## Crystals that contain phosphorus: calculated mean nearest-neighbour distance and band gap

We calculated the mean nearest-neighbour distance and band gap of 18 crystals that contain phosphorus at the r2SCAN level with VASP. The values are listed in the table below.

```
crystal     structure  mean nearest-neighbour distance (Å)  band gap (eV)
Al2GaAs2P        Imm2                               2.3975          1.794
AlGa2AsP2       I-4m2                               2.3851          1.766
Cd2P3I           C2/c                               2.4705          1.411
Ge2PN3           P2_1                               1.6669          1.111
Ga5InAs5P          Cm                               2.4371          0.867
Ga6SbAs2P3         Pm                               2.3977          0.751
AlIn3SbP3        Pmm2                               2.5396          0.724
AlInSbP            Pm                               2.5243          0.505
AlIn5As5P        Pmm2                               2.5607          0.465
In5As3P2           C2                               2.5855          0.452
Ba6AsPN2        Fm-3m                               2.9209          0.227
Cd4P2Se         P-6m2                               2.5129          0.000
Al4P3N          Pm-3m                               2.4240          0.000
LaRu2P2        I4/mmm                               2.5061          0.000
TaNb4P5         P-6m2                               2.5401          0.000
Al3B3PN5         Amm2                               1.6171          0.000
ZnCo6P4         P-6m2                               2.2501          0.000
AlBiAsP          P3m1                               2.5471          0.000
```

For the crystals considered here, knowing the mean nearest-neighbour distance gives little indication of the band gap. Across the table, the mean nearest-neighbour distance is largest for Ba6AsPN2 (2.9209 Å) and smallest for Al3B3PN5 (1.6171 Å). A similar mean nearest-neighbour distance does not imply a similar band gap: Cd2P3I and LaRu2P2 have a mean nearest-neighbour distance of 2.4705 Å and 2.5061 Å respectively, whereas their band gaps are 1.411 eV and 0.000 eV.